Calculations with PET-OMat-S in UPET 0.3.1 gave the minimum optical phonon frequency, density and maximum zone-centre phonon frequency without LO shift of 10 crystals of space group Imm2 that contain nitrogen. The table below shows the results. Unlike the other values, the mean atomic mass follows directly from the formula.

```
crystal    min. optical phonon at Γ (cm⁻¹)  density (g/cm³)  max. phonon at Γ, no LO shift (cm⁻¹)  mean atomic mass (u)
Bi3N5                                 66.6              9.3                                 557.4                  87.1
ZrHfNb3N5                           -154.6              9.0                                 565.3                  61.8
YAlInN3                             -251.0              6.2                                 573.9                  45.5
ScAlInN3                            -158.5              5.7                                 581.9                  38.1
V4Ru4N                               -45.5              8.8                                 600.3                  69.1
TiVMoN3                             -196.4              6.9                                 602.7                  39.5
Ta3NbN4                              142.4             13.3                                 618.6                  86.5
V4Co4N                               -66.0              7.5                                 621.1                  50.4
Sb3N5                                109.3              6.5                                 810.9                  54.4
As3N5                                134.7              5.2                                 918.2                  36.9
```

The density of Ta3NbN4 is 13.3 g/cm³. This is the highest value in the table. The density of As3N5 is the lowest, at 5.2 g/cm³. Crystals with a higher density mostly have a higher mean atomic mass as well. ZrHfNb3N5 and V4Ru4N are an exception. ZrHfNb3N5 has the higher density (9.0 g/cm³ against 8.8 g/cm³). Yet its mean atomic mass is lower, at 61.8 u against 69.1 u. Density is the mean atomic mass divided by the volume per atom. With the mass in u and the volume in Å³, the quotient times 1.6605 gives the density in g/cm³. Down the group, the density rises at each step: As3N5 5.2 g/cm³, Sb3N5 6.5 g/cm³, Bi3N5 9.3 g/cm³. In the table, a negative phonon frequency stands for an imaginary frequency. An imaginary frequency means that the structure is not stable in this form.